Calculated Young's modulus and longitudinal speed of sound of crystals that contain potassium

The table lists the Young's modulus and longitudinal speed of sound of 11 crystals that contain potassium, calculated with LDA in GPAW.

| crystal | Young's modulus (GPa) | longitudinal speed of sound (km/s) |
|---|---|---|
| K2TeCl6 (Fm-3m) | 26.6 | 3.527 |
| KSnBi (P6_3mc) | 34.3 | 2.729 |
| K2Li2TeS (Imma) | 38.0 | 4.013 |
| K2Li2SeS (Imma) | 47.7 | 4.681 |
| KSnP (P6_3mc) | 54.8 | 4.129 |
| KYS2 (R-3m) | 82.4 | 5.402 |
| KLaO2 (R-3m) | 105.1 | 5.186 |
| KYO2 (R-3m) | 148.6 | 6.352 |
| KScO2 (R-3m) | 185.3 | 7.656 |
| KNbO2 (P6_3/mmc) | 263.5 | 7.380 |
| KScTi2O6 (Fm-3m) | 279.8 | 9.227 |

Young's modulus and longitudinal speed of sound are positively correlated in this set: crystals whose Young's modulus is higher mostly have a higher longitudinal speed of sound. The trend does not hold for KSnBi and K2TeCl6. Although the Young's modulus of KSnBi, 34.3 GPa, is higher than that of K2TeCl6, 26.6 GPa, the longitudinal speed of sound of KSnBi (2.729 km/s) is lower than that of K2TeCl6 (3.527 km/s). No crystal in the table exceeds the Young's modulus of KScTi2O6 (279.8 GPa), and none falls below that of K2TeCl6 (26.6 GPa).